Maximum shift of a host atom, outward shift of the neighbours and defect formation energy across point defects in crystals that contain molybdenum

For 8 point defects in crystals that contain molybdenum, the table gives the maximum shift of a host atom, outward shift of the neighbours and defect formation energy as calculated with PET-OMat-S in UPET 0.3.1.

```json
[
  {"crystal": "TaWMo", "crystal structure": "I4mm", "defect": "Mo-on-W antisite, cell of 27 atoms", "max. shift of a host atom (Å)": 0.005, "mean outward shift of neighbours (Å)": 0.0, "defect formation energy (eV)": -0.1},
  {"crystal": "PtIrMo6", "crystal structure": "Pm-3", "defect": "Ir-on-Pt antisite, cell of 32 atoms", "max. shift of a host atom (Å)": 0.011, "mean outward shift of neighbours (Å)": 0.0, "defect formation energy (eV)": 0.0},
  {"crystal": "TaCrMo2N4", "crystal structure": "P3m1", "defect": "Cr vacancy, cell of 31 atoms", "max. shift of a host atom (Å)": 0.112, "mean outward shift of neighbours (Å)": 0.1, "defect formation energy (eV)": 0.3},
  {"crystal": "VMo3N4", "crystal structure": "P-3m1", "defect": "Mo-on-V antisite, cell of 32 atoms", "max. shift of a host atom (Å)": 0.036, "mean outward shift of neighbours (Å)": 0.0, "defect formation energy (eV)": 1.4},
  {"crystal": "W3Mo5N8", "crystal structure": "Cm", "defect": "N vacancy (site 3 of 6), cell of 31 atoms", "max. shift of a host atom (Å)": 0.096, "mean outward shift of neighbours (Å)": 0.0, "defect formation energy (eV)": 2.0},
  {"crystal": "TiMoN2", "crystal structure": "C2/m", "defect": "N vacancy (next to 4 Mo and 2 Ti), cell of 31 atoms", "max. shift of a host atom (Å)": 0.072, "mean outward shift of neighbours (Å)": 0.0, "defect formation energy (eV)": 2.4},
  {"crystal": "WMoSi4", "crystal structure": "Cmmm", "defect": "W vacancy, cell of 47 atoms", "max. shift of a host atom (Å)": 0.054, "mean outward shift of neighbours (Å)": 0.0, "defect formation energy (eV)": 3.6},
  {"crystal": "TaMoC2", "crystal structure": "P-6m2", "defect": "Mo vacancy, cell of 35 atoms", "max. shift of a host atom (Å)": 0.181, "mean outward shift of neighbours (Å)": 0.2, "defect formation energy (eV)": 6.4}
]
```

The Mo vacancy in TaMoC2 has the largest maximum shift of a host atom in the table (0.181 Å), and the Mo-on-W antisite in TaWMo has the smallest maximum shift of a host atom (0.005 Å). The maximum shift of a host atom mostly increases along with the outward shift of the neighbours: a larger outward shift of the neighbours usually comes with a larger maximum shift of a host atom.